Point defects in crystals that contain germanium: maximum atomic spin moment, distance to the site's neighbours and change in volume per atom

The following table collects calculated maximum atomic spin moment, distance to the site's neighbours and change in volume per atom for 9 point defects in crystals that contain germanium. We obtain them with PBE in the unnamed code.

```
crystal      crystal structure                                             defect  max. spin moment of an atom (μB)  mean distance to neighbours (Å)  change in volume (%)
K2GeAs2                   Ibam                         Se-doped, cell of 30 atoms                             0.074                           2.7092                 0.248
GeSnO4                  I4_1/a                                             25% In                             0.125                           2.1246                 3.199
Sc2ZnGeO6                   R3                                            4.17% F                             0.135                           2.3151                 0.624
Ti4Co7Ge6                Im-3m                                           7.14% Au                             0.405                           2.5434                 2.292
Li2GeO3                 Cmc2_1                          N-doped, cell of 36 atoms                             0.552                           1.9897                 0.841
Ru2SiGe                   P2_1                         Co-doped, cell of 32 atoms                             0.810                           2.7172                -0.785
Pd4Pt2Si2Ge               Amm2                         Fe-doped, cell of 36 atoms                             1.911                           2.4175                -1.186
Zn2SiGeAs4                 I-4                         Fe-doped, cell of 32 atoms                             2.960                           2.3906                -0.718
Ge                         R-3  2.5% Mn, +2.4% biaxial strain in the (0001) plane                             3.378                           2.5656                -1.182
```

The change in volume per atom ranges from -1.186 % for Fe-doped Pd4Pt2Si2Ge to 3.199 % for GeSnO4 with 25% In. In most cases, a crystal with a larger maximum atomic spin moment shows a smaller change in volume per atom. The tendency does not hold for Ti4Co7Ge6 with 7.14% Au and Se-doped K2GeAs2. Although Ti4Co7Ge6 with 7.14% Au has a larger maximum atomic spin moment (0.405 μB against 0.074 μB), its change in volume per atom is larger than that of Se-doped K2GeAs2 (2.292 % against 0.248 %). The mean change in volume per atom is -0.896 % among the 3 crystals that contain silicon, compared with 1.004 % among the others.